# Density of states near the Fermi level and net spin moment per atom for a set of crystals that contain cobalt

Calculations with PBE in CP2K 2026.2 were carried out for 12 crystals that contain cobalt. The table gives the resulting density of states near the Fermi level and net spin moment per atom. The geometries were not relaxed in these calculations but taken from an earlier relaxation with PBEsol. Calculations of this kind do not establish whether all of these crystals can be made, and some of them exist only on paper.

```
crystal              DOS within 0.2 eV of the Fermi level (states/eV per atom)  net moment per atom (μB)
Co2B (I4/mcm)                                                            0.964                     0.713
Fe3CoB4 (Imm2)                                                           0.518                     0.543
CoWGe (P-62m)                                                            0.957                     0.345
Hf5Co4Ni (P4/mmm)                                                        0.714                     0.317
TiCo4W (F-43m)                                                           1.494                     0.287
FeCoB2 (Pmn2_1)                                                          0.556                     0.283
Co3MoGe4 (R3)                                                            0.760                     0.187
Co4Si3Ge (Pm)                                                            0.430                     0.163
Al4Co2NiAg (Pmmm)                                                        0.393                     0.141
Al3CoCu2 (P4/mmm)                                                        0.257                     0.103
CrInCoCu (P4mm)                                                          1.443                     0.000
Ti3Co3SiGe2 (P-62m)                                                      0.845                     0.000
```

Comparing the net spin moment per atom with the density of states near the Fermi level across the table reveals no clear pattern. A similar net spin moment per atom does not imply a similar density of states near the Fermi level: TiCo4W (0.287 μB) and FeCoB2 (0.283 μB) have values of the density of states near the Fermi level of 1.494 states/eV per atom and 0.556 states/eV per atom. TiCo4W shows the highest density of states near the Fermi level, 1.494 states/eV per atom, whereas Al3CoCu2 shows the lowest, 0.257 states/eV per atom.